This table collects calculated density, elastic constant C11 and bulk modulus for 7 crystals of the Cu3Au type, obtained with CHGNet 0.3.0 in the chgnet package.

\begin{tabular}{lrrr}
\hline
crystal & density (g/cm³) & C11 (GPa) & bulk modulus (GPa) \\
\hline
Mg3Al & 2.0 & 53.4 & 43.26 \\
Mg3Cd & 3.5 & 41.4 & 35.31 \\
LuMg3 & 4.2 & 55.5 & 46.13 \\
FeNi3 & 8.8 & 147.7 & 118.62 \\
ZnAg3 & 9.4 & 102.0 & 89.83 \\
NbRh3 & 11.2 & 278.1 & 237.25 \\
ZnPt3 & 17.8 & 237.0 & 208.63 \\
\hline
\end{tabular}

- The bulk modulus and the density tend to rise together: a higher bulk modulus usually goes with a higher density.
- The tendency does not hold for Mg3Al and Mg3Cd. Although the bulk modulus of Mg3Al is higher (43.26 GPa against 35.31 GPa), its density is lower (2.0 g/cm³ against 3.5 g/cm³).
- Grouping the crystals shows that the 3 which contain magnesium reach a mean density of 3.2 g/cm³, against 11.8 g/cm³ for the others.
- Among these crystals, the density is highest for ZnPt3 (17.8 g/cm³) and lowest for Mg3Al (2.0 g/cm³).